Computed effective electron mass and band gap of crystals of space group Cm

The table lists the effective electron mass and band gap of 8 crystals of space group Cm, calculated with revPBE in GPAW. All structures had been relaxed with PBE prior to the calculations reported here. Unlike the other columns, the mean atomic mass derives from the formula rather than from the calculations. Measured band gaps are usually larger than those obtained with revPBE.

| crystal | electron mass (mₑ) | mean atomic mass (u) | band gap (eV) |
|---|---|---|---|
| AlGaIn2N4 | 0.108 | 47.80 | 0.77 |
| Ge3TeSeS | 0.204 | 76.09 | 0.59 |
| Al2SbAs | 0.326 | 62.66 | 1.10 |
| Al4Sb2AsP | 0.366 | 57.17 | 1.01 |
| Cs4Te5Se | 0.443 | 124.86 | 0.53 |
| Cs4TeSe5 | 0.554 | 105.41 | 0.84 |
| Sc2GeSnTe5 | 1.156 | 102.14 | 0.61 |
| Sc2Sn2Te5 | 1.406 | 107.26 | 0.66 |

Where the effective electron mass is larger, the mean atomic mass is usually higher too. Take Al4Sb2AsP and Ge3TeSeS. The effective electron mass of Al4Sb2AsP is larger, 0.366 mₑ against 0.204 mₑ, but its mean atomic mass, 57.17 u, is lower than that of Ge3TeSeS, 76.09 u. Sc2Sn2Te5 shows the largest effective electron mass in the table (1.406 mₑ), while AlGaIn2N4 shows the smallest effective electron mass (0.108 mₑ).